Films with (001) faces, calculated surface energy and mean nearest-neighbour distance

Values of surface energy and mean nearest-neighbour distance for 8 films with (001) faces follow. They were calculated with rigid-ion Morse in LAMMPS.

```
crystal,crystal structure,film,surface energy (J/m²),mean nearest-neighbour distance (Å)
ZrGeO4(001),I4_1/a,10.7 Å,1.44,1.8222
TiO2(001),I4_1/amd,7.2 Å,1.31,1.9198
GeO2(001),Pbcn,7.2 Å,2.03,1.8131
ZrSiO4(001),I4_1/a,13.1 Å,1.73,1.7191
ZrTiO4(001),P2_12_12,11.4 Å,3.84,1.9605
Mg3Zn2O5(001),Immm,22.5 Å,1.99,2.0774
Mg4ZnO5(001),Immm,15.1 Å,2.04,2.0779
MgO(001),rock salt,10.4 Å,1.11,2.1158
```

Surface energy and mean nearest-neighbour distance show no clear relation in this table. MgO(001) has the largest mean nearest-neighbour distance (2.1158 Å), ZrSiO4(001) the smallest mean nearest-neighbour distance (1.7191 Å).